What follows are 12 crystals of space group Pm that contain oxygen with their longitudinal speed of sound and maximum zone-centre phonon frequency without LO shift. Every value comes from our own PET-OMat-S calculations in UPET.

```
crystal    longitudinal speed of sound (km/s)  max. phonon at Γ, no LO shift (cm⁻¹)
CdCu3O4                                   4.5                                 491.1
MgCu3O4                                   4.9                                 550.8
MgCdCu2O4                                 4.9                                 515.9
La2ScFeO6                                 5.3                                 592.5
La2ScAlO6                                 5.5                                 699.2
MgCdCo2O4                                 5.5                                 517.5
Mg2CdCuO4                                 5.5                                 580.0
ZrWO5                                     5.5                                 848.4
WSnO5                                     5.6                                 841.9
HfTiV2O8                                  5.7                                 983.5
Mg2CdCoO4                                 5.9                                 568.0
Hf2SiGeO8                                 7.1                                 840.5
```

The highest longitudinal speed of sound belongs to Hf2SiGeO8, with 7.1 km/s, and the lowest longitudinal speed of sound to CdCu3O4, with 4.5 km/s. If you sort by maximum zone-centre phonon frequency without LO shift, you will see the longitudinal speed of sound climb along with it for most of the crystals, though not for every one. An exception to watch for is ZrWO5. Its maximum zone-centre phonon frequency without LO shift of 848.4 cm⁻¹ is above the 568.0 cm⁻¹ of Mg2CdCoO4, and still its longitudinal speed of sound (5.5 km/s) is lower than that of Mg2CdCoO4 (5.9 km/s).